### Computed volume per atom and density for crystals of space group Cm

Using the unnamed code with PBE, I obtained the volume per atom and density of 11 crystals of space group Cm, listed in the table below. The column with the mean atomic mass is determined by the formula of each crystal rather than by the calculations.

| crystal | mean atomic mass (u) | volume per atom (Å³) | density (g/cm³) |
|---|---|---|---|
| CdHg5Te6 | 156.7 | 36.7 | 7.1 |
| CuOs | 126.9 | 13.4 | 15.7 |
| TaPtGe4 | 111.1 | 17.7 | 10.4 |
| NaTa3O3 | 87.7 | 12.9 | 11.3 |
| HfIn4SiO6 | 63.5 | 18.9 | 5.6 |
| Al3TlP4 | 51.2 | 22.5 | 3.8 |
| TiSn2O6 | 42.4 | 12.8 | 5.5 |
| RbP2N2 | 35.1 | 22.1 | 2.6 |
| Mg13Cu3 | 31.7 | 20.0 | 2.6 |
| Al8N5 | 22.0 | 12.9 | 2.8 |
| Si2B3 | 17.7 | 10.6 | 2.8 |

Crystals with a higher density tend to have a higher mean atomic mass as well, although the trend is not without exceptions. For NaTa3O3 and CdHg5Te6, the trend is reversed: NaTa3O3 has the higher density of the two (11.3 g/cm³ and 7.1 g/cm³), but the mean atomic mass of NaTa3O3 (87.7 u) is lower than that of CdHg5Te6 (156.7 u). I attribute the lower density of CdHg5Te6 to the space its atoms occupy. Its volume per atom is 36.7 Å³, while that of NaTa3O3 is 12.9 Å³, and this difference more than offsets the higher mean atomic mass of CdHg5Te6. The comparison of Al8N5 with RbP2N2 gives another exception. The density of Al8N5, 2.8 g/cm³, is higher than the 2.6 g/cm³ of RbP2N2, whereas the mean atomic mass of Al8N5, 22.0 u, is lower than the 35.1 u of RbP2N2. Even with heavier atoms, RbP2N2 is less dense than Al8N5. The reason is the volume per atom, which is 22.1 Å³ for RbP2N2 and 12.9 Å³ for Al8N5.